## Aluminium vacancies: maximum gap near the Fermi level and maximum shift of a host atom

For this report, 14 aluminium vacancies were studied. Their maximum gap near the Fermi level and maximum shift of a host atom, as calculated with LDA in VASP, are shown in the table.

```
crystal      crystal structure                                                                                          defect  max. gap near the Fermi level (eV)  max. shift of a host atom (Å)
ScAlO3                     R-3                                                                    Al vacancy, cell of 39 atoms                               4.122                            0.3
Al3InN4                  Pm-3m                                                                    Al vacancy, cell of 31 atoms                               2.447                            0.2
Al3In2As3P2                R3m                                             Al vacancy (next to 1 As and 3 P), cell of 29 atoms                               0.913                            0.4
AlGa2AsP2                 P3m1                                                                    Al vacancy, cell of 23 atoms                               0.983                            0.3
AlGaO3                    C2/m                                                                    Al vacancy, cell of 29 atoms                               3.352                            0.3
AlGa2P3                   P3m1                                                                    Al vacancy, cell of 23 atoms                               1.288                            0.2
Al2GaInO6                   Cm                                                      Al vacancy (site 2 of 2), cell of 29 atoms                               2.491                            0.4
Al5GaSb4As2                 C2                                                      Al vacancy (site 5 of 5), cell of 35 atoms                               0.405                            0.4
Al2In3AsP4                 R3m                                                      Al vacancy (site 1 of 2), cell of 29 atoms                               0.235                            2.0
AlN                   wurtzite                                                                    Al vacancy, cell of 35 atoms                               3.657                            0.2
Al2AsP                    P3m1                                             Al vacancy (next to 1 As and 3 P), cell of 31 atoms                               1.230                            0.4
AlSb               zinc blende                                                                    Al vacancy, cell of 31 atoms                               0.846                            0.4
Al2SbAs                    R3m  Al vacancy (next to 3 As and 1 Sb), +1.5% biaxial strain in the (0001) plane, cell of 51 atoms                               0.554                            0.7
Al3Sb2As                  Imm2                                            Al vacancy (next to 2 As and 2 Sb), cell of 29 atoms                               0.875                            0.3
```

The largest maximum gap near the Fermi level is found for the Al vacancy in ScAlO3 and the smallest for the Al vacancy in Al2In3AsP4, with values of 4.122 eV and 0.235 eV. On the whole, the maximum gap near the Fermi level tends to be smaller where the maximum shift of a host atom is larger. The Al vacancy in Al2GaInO6 and the Al vacancy in Al3Sb2As go against this tendency. The Al vacancy in Al2GaInO6 has the larger maximum shift of a host atom of the two (0.4 Å against 0.3 Å), but its maximum gap near the Fermi level (2.491 eV) is larger than that of the Al vacancy in Al3Sb2As (0.875 eV).